Computed change in volume per atom, distance to the site's neighbours and density of states near the Fermi level across a set of point defects in crystals that contain silicon

Using VASP, the change in volume per atom, distance to the site's neighbours and density of states near the Fermi level of the 10 point defects in crystals that contain silicon collected in this table were computed with PBE.

```
crystal     crystal structure                                           defect  change in volume (%)  mean distance to neighbours (Å)  DOS within 0.4 eV of the Fermi level (states/eV per atom)
HfTiSi4                  Amm2                                            5% Ga                  0.49                             2.68                                                        0.3
Pt3IrSi4                   Pm                                         12.5% Ga                  0.86                             2.65                                                        0.2
TiSi2                    Fddd                                         4.17% Ga                  0.69                             2.71                                                        0.4
Zr2TiPtSi4                 Pm                                         6.25% Zn                 -0.87                             2.73                                                        0.5
CoNi4Si10                Immm                                           25% Cu                  2.54                             2.41                                                        0.3
NiPtIr2Si4                 Pm                                         12.5% Ga                  1.26                             2.63                                                        0.3
PdPt3Si4                   Pm                                         6.25% As                  1.09                             2.71                                                        0.3
CaSi2               CdI2 type                       Al-doped, cell of 27 atoms                  1.04                             2.45                                                        0.2
Si3C                     P3m1                                            25% P                  9.31                             2.39                                                        0.2
TiSi                     Pnma  25% Zn, +2.4% biaxial strain in the (100) plane                  1.69                             2.64                                                        0.7
```

Of all entries, Zr2TiPtSi4 with 6.25% Zn has the smallest change in volume per atom at -0.87 %, whereas Si3C with 25% P reaches 9.31 %, the largest change in volume per atom listed. In most cases, a larger distance to the site's neighbours goes together with a smaller change in volume per atom. One deviation concerns PdPt3Si4 with 6.25% As and Pt3IrSi4 with 12.5% Ga, where the distance to the site's neighbours is larger for PdPt3Si4 with 6.25% As (2.71 Å, compared with 2.65 Å for Pt3IrSi4 with 12.5% Ga) but the change in volume per atom of PdPt3Si4 with 6.25% As (1.09 %) is larger than that of Pt3IrSi4 with 12.5% Ga (0.86 %). TiSi with 25% Zn and Al-doped CaSi2 provide a further exception: with 2.64 Å, the distance to the site's neighbours of TiSi with 25% Zn is larger than the 2.45 Å of Al-doped CaSi2, while the change in volume per atom of TiSi with 25% Zn, at 1.69 %, is larger than that of Al-doped CaSi2 (1.04 %).